Electron affinity and mean nearest-neighbour distance of single layers that contain tellurium

Below are 9 single layers that contain tellurium, each with its electron affinity and mean nearest-neighbour distance as calculated with LDA in VASP 6.6.1.

```
crystal     electron affinity (eV)  mean nearest-neighbour distance (Å)
Sb8TeSe6S5                    4.69                                2.616
PbBi2Te4                      4.59                                3.090
Mo2TeSe3                      3.92                                2.532
GeBi2Te4                      4.41                                2.993
Sn8TeSe4S3                    3.66                                2.653
Al3TeSeS                      4.10                                2.406
InTe                          3.94                                2.780
W2MoTe6                       3.81                                2.694
FePTe3                        4.88                                2.438
```

The electron affinity ranges from 3.66 eV for Sn8TeSe4S3 up to 4.88 eV for FePTe3. The mean nearest-neighbour distance and the electron affinity vary here without any clear connection.